## Calculated density and mean nearest-neighbour distance of crystals that contain molybdenum

The table lists 7 crystals that contain molybdenum with their density and mean nearest-neighbour distance, calculated with PBEsol+U in VASP 6.6.1. The column of mean atomic mass was obtained from the formula alone.

```
crystal    structure  density (g/cm³)  mean nearest-neighbour distance (Å)  mean atomic mass (u)
TiAg2MoO6     P4/mmm              6.4                                2.045                    46
NbMoO4          Cmmm              6.2                                1.984                    42
CaMoN2      P6_3/mmc              6.2                                2.187                    41
WMoO6         P4/mmm              5.7                                1.896                    47
WMoO6          Fm-3m              5.7                                1.894                    47
WMoO6           P4mm              5.6                                1.813                    47
Na2MoO4       spinel              3.7                                1.947                    29
```

The density of TiAg2MoO6, 6.4 g/cm³, is the highest density in the table. At the other end stands Na2MoO4 with 3.7 g/cm³. Crystals with a higher density mostly have a larger mean nearest-neighbour distance as well. Against the tendency, the mean nearest-neighbour distance of WMoO6 (Fm-3m) is smaller than that of Na2MoO4 (1.894 Å against 1.947 Å), although WMoO6 (Fm-3m) has the higher density (5.7 g/cm³ against 3.7 g/cm³).